**Maximum atomic spin moment and maximum gap near the Fermi level of point defects in crystals that contain fluorine**

What follows is a table of maximum atomic spin moment and maximum gap near the Fermi level for 7 point defects in crystals that contain fluorine, computed with LDA in SIESTA. Before these calculations, the structures were relaxed with PBE, which is a different method from the one used for the values here.

```
crystal	crystal structure	defect	max. spin moment of an atom (μB)	max. gap near the Fermi level (eV)
Li2HfF6	P-31m	Li vacancy, cell of 26 atoms	0.1	7.334
Cs2NaYF6	Fm-3m	Cs vacancy, cell of 29 atoms	0.1	6.665
CaClF	P4/nmm	Ca vacancy, cell of 47 atoms	0.2	5.883
LiBiF6	R-3	Li interstitial, cell of 33 atoms	0.2	5.321
LiF	I4/mmm	Cd-doped, +0.5% biaxial strain in the (001) plane, cell of 32 atoms	0.4	4.336
CaCuF4	I4/mcm	H interstitial, cell of 25 atoms	0.6	2.787
PbClF	P4/nmm	F vacancy, cell of 23 atoms	0.2	2.381
```

The maximum gap near the Fermi level ranges from 2.381 eV for the F vacancy in PbClF up to 7.334 eV for the Li vacancy in Li2HfF6. As a rough guide, the crystals whose maximum gap near the Fermi level is larger are mostly the ones whose maximum atomic spin moment is smaller. The tendency does not hold for Cd-doped LiF and the F vacancy in PbClF. Although Cd-doped LiF has a larger maximum gap near the Fermi level (4.336 eV against 2.381 eV), its maximum atomic spin moment (0.4 μB) is larger than that of the F vacancy in PbClF (0.2 μB).